**Calculated mean nearest-neighbour distance and surface energy for films with (10-11) faces that contain oxygen**

Below are the mean nearest-neighbour distance and surface energy of 10 films with (10-11) faces that contain oxygen, all calculated with MACE-MPA-0 using MACE 0.3.16.

```
crystal         crystal structure    film  mean nearest-neighbour distance (Å)  surface energy (J/m²)
Ti3O2(10-11)                 R-3c   8.4 Å                                 2.02                   1.71
AlGaO3(10-11)                 R-3  12.2 Å                                 1.85                   1.62
Ti2O(10-11)             CdI2 type  11.4 Å                                 2.10                   1.59
MgSiO3(10-11)                 R-3   8.0 Å                                 1.78                   1.58
Ti2O3(10-11)                 R-3c   8.3 Å                                 1.92                   1.23
Ga2O3(10-11)                 R-3c   4.1 Å                                 1.81                   1.18
ZrO(10-11)                  P-62m   7.8 Å                                 2.16                   0.95
SrTa2O6(10-11)              P-31m  10.4 Å                                 1.98                   0.68
Ag2O(10-11)             CdI2 type  12.1 Å                                 2.32                   0.58
Rb2CO3(10-11)            P6_3/mcm   6.1 Å                                 1.78                   0.27
```

The surface energy is highest for Ti3O2(10-11) (1.71 J/m²) and lowest for Rb2CO3(10-11) (0.27 J/m²). I see no clear connection between the mean nearest-neighbour distance and the surface energy of these crystals. For the crystals that contain titanium, 3 in all, the mean surface energy comes to 1.51 J/m², against 0.98 J/m² for the remaining ones.